Listed here are the change in volume per atom, distance to the site's neighbours and maximum gap near the Fermi level of 12 point defects in crystals that contain chlorine, as obtained from PBEsol calculations run in GPAW.

```json
[
  {"crystal": "Cs2BrCl", "crystal structure": "P4/mmm", "defect": "25% S, +1.2% biaxial strain in the (001) plane", "change in volume (%)": 0.24, "mean distance to neighbours (Å)": 3.885, "max. gap near the Fermi level (eV)": 3.7},
  {"crystal": "CsCl", "crystal structure": "CsCl type", "defect": "Se-doped, cell of 32 atoms", "change in volume (%)": 1.10, "mean distance to neighbours (Å)": 3.587, "max. gap near the Fermi level (eV)": 4.0},
  {"crystal": "Sr2H2BrCl", "crystal structure": "P4mm", "defect": "Se-doped, cell of 24 atoms", "change in volume (%)": 0.86, "mean distance to neighbours (Å)": 3.317, "max. gap near the Fermi level (eV)": 2.6},
  {"crystal": "BaSrCl4", "crystal structure": "P4/mmm", "defect": "12.5% Cs", "change in volume (%)": 1.23, "mean distance to neighbours (Å)": 3.303, "max. gap near the Fermi level (eV)": 5.0},
  {"crystal": "Ba2PCl", "crystal structure": "R-3m", "defect": "25% O", "change in volume (%)": -3.69, "mean distance to neighbours (Å)": 3.166, "max. gap near the Fermi level (eV)": 1.0},
  {"crystal": "PbCl2", "crystal structure": "Pnma", "defect": "25% Sb", "change in volume (%)": 2.62, "mean distance to neighbours (Å)": 2.967, "max. gap near the Fermi level (eV)": 1.9},
  {"crystal": "Ca2AsCl", "crystal structure": "P3m1", "defect": "Ag-doped, +1.5% biaxial strain in the (0001) plane, cell of 36 atoms", "change in volume (%)": 0.83, "mean distance to neighbours (Å)": 2.853, "max. gap near the Fermi level (eV)": 1.6},
  {"crystal": "MgCdCl4", "crystal structure": "I-4", "defect": "In-doped, cell of 30 atoms", "change in volume (%)": 0.50, "mean distance to neighbours (Å)": 2.614, "max. gap near the Fermi level (eV)": 2.6},
  {"crystal": "Cu3TeS3Cl", "crystal structure": "R3m", "defect": "Br-doped, cell of 32 atoms", "change in volume (%)": 0.69, "mean distance to neighbours (Å)": 2.562, "max. gap near the Fermi level (eV)": 0.8},
  {"crystal": "Li5PS4Cl2", "crystal structure": "Amm2", "defect": "6.25% Bi", "change in volume (%)": 2.09, "mean distance to neighbours (Å)": 2.560, "max. gap near the Fermi level (eV)": 0.9},
  {"crystal": "Cu4BrCl3", "crystal structure": "P3m1", "defect": "6.25% Mg", "change in volume (%)": 2.39, "mean distance to neighbours (Å)": 2.506, "max. gap near the Fermi level (eV)": 0.4},
  {"crystal": "Cu4I3Cl", "crystal structure": "P-42m", "defect": "8.33% S, −1% biaxial strain in the (001) plane", "change in volume (%)": -2.05, "mean distance to neighbours (Å)": 2.180, "max. gap near the Fermi level (eV)": 0.9}
]
```

The distance to the site's neighbours does not follow the change in volume per atom in any clear way here. No crystal in the table exceeds the change in volume per atom of PbCl2 with 25% Sb, which is 2.62 %, and none falls below that of Ba2PCl with 25% O, which is -3.69 %.